Calculated volume per atom and formation energy are given below for 10 crystals that contain iridium. All values were obtained with PBEsol using VASP 6.6.1.

| crystal | structure | volume per atom (Å³) | formation energy (eV/atom) |
|---|---|---|---|
| NiCuIrMo | Pmmm | 12.8 | 0.090 |
| Co3NiIr2 | C2/m | 11.8 | 0.047 |
| Fe3PdIr3 | R3 | 13.0 | 0.026 |
| Ir3Ru7 | P3m1 | 13.5 | -0.030 |
| ZnIr | CsCl type | 13.4 | -0.098 |
| Nb2Co3Ir3 | P-4m2 | 13.2 | -0.420 |
| MgTiGaIr | F-43m | 14.7 | -0.580 |
| Ir4Si3Ge | Pmc2_1 | 14.4 | -0.622 |
| CeIr3B2 | P6/mmm | 13.4 | -0.667 |
| Nb3Ir4WSi4 | Pm | 14.5 | -0.788 |

The largest volume per atom here belongs to MgTiGaIr (14.7 Å³), and the smallest to Co3NiIr2 (11.8 Å³). There is a broad tendency for the formation energy to fall as the volume per atom rises, with some exceptions. The tendency does not hold for Ir3Ru7 and Nb2Co3Ir3. Although Ir3Ru7 has a larger volume per atom (13.5 Å³, against 13.2 Å³ for Nb2Co3Ir3), its formation energy of -0.030 eV/atom is higher than the -0.420 eV/atom of Nb2Co3Ir3.